We tabulate the Poisson's ratio and minimum direct gap for 18 crystals that contain nitrogen. Every entry was calculated. The method is PBEsol, and the program is the unnamed code.

```
crystal               Poisson's ratio  minimum direct gap (eV)
Ge2N2O (Cmc2_1)                0.1951                    2.905
Sc2GaN3 (P-6m2)                0.3165                    0.838
Lu3Si5N9O (Pbcm)               0.2461                    3.137
YAl2GaN4 (Pm)                  0.3270                    2.659
Sc2AlN3 (Immm)                 0.2098                    1.528
Ba2ZnAsN (P2_1/m)              0.2789                    0.601
Sc2GaIn2N5 (R-3m)              0.2859                    1.746
Ga3P2N (Cmc2_1)                0.2566                    1.650
Y3ScAl4In4N12 (P3m1)           0.2856                    1.687
BeAgN (P2_1/c)                 0.3471                    1.302
HfZnGa2N4 (I-42m)              0.3266                    2.632
Sn3N4 (P31c)                   0.3346                    0.313
AlGa3InN5 (R3m)                0.2816                    0.770
Ga7BN8 (Pm)                    0.2537                    2.180
ZrZnN2 (P3m1)                  0.3072                    2.642
BeCuN (P2_1/c)                 0.3563                    0.960
Sc3AlBN5 (Cm)                  0.2812                    1.134
Y3AlN4 (P3m1)                  0.3776                    2.065
```

No clear link between the minimum direct gap and the Poisson's ratio appears in this table. Y3AlN4 has the highest Poisson's ratio in the table, at 0.3776. Ge2N2O has the lowest, at 0.1951. Split the table by whether the crystals contain yttrium. The 3 that do have a mean Poisson's ratio of 0.3301. The rest have 0.2851.